## Calculated net spin moment per atom, volume per atom and formation energy for crystals of three elements

For 15 crystals of three elements, net spin moment per atom, volume per atom and formation energy were computed with PBE+U, using VASP, and are collected below.

```
crystal	structure	net moment per atom (μB)	volume per atom (Å³)	formation energy (eV/atom)
GdInO3	P6_3cm	0.0	14.9	-2.942
LiMnF5	C2/c	0.4	13.8	-2.719
RbEuBr3	Cmcm	1.4	38.5	-2.302
Fe2B2O5	P-1	0.4	10.5	-2.289
Ba3Co2O6	I4/mmm	0.0	15.8	-2.270
V2OsO6	P4_2/mnm	0.5	10.7	-2.084
Mn5CdO8	F222	0.4	12.2	-1.958
Cr3Sn2O9	Cc	0.3	14.6	-1.790
VAuO2	Ama2	0.0	13.0	-1.701
Rb4MnO3	P-1	0.0	25.3	-1.434
Ni2SO6	P4_2/mnm	0.4	9.4	-1.047
EuAl8Ir4	I4/mmm	0.5	16.2	-0.695
Eu2Pd4Bi5	P2_1/m	1.3	25.5	-0.507
EuPd4B4	P4_2/n	0.8	13.6	-0.222
Eu2FeB4	Ibam	2.4	18.0	0.404
```

No clear relation between net spin moment per atom and volume per atom shows up in this table. The 5 crystals that contain europium have a mean volume per atom of 22.4 Å³, against 14.0 Å³ for the rest.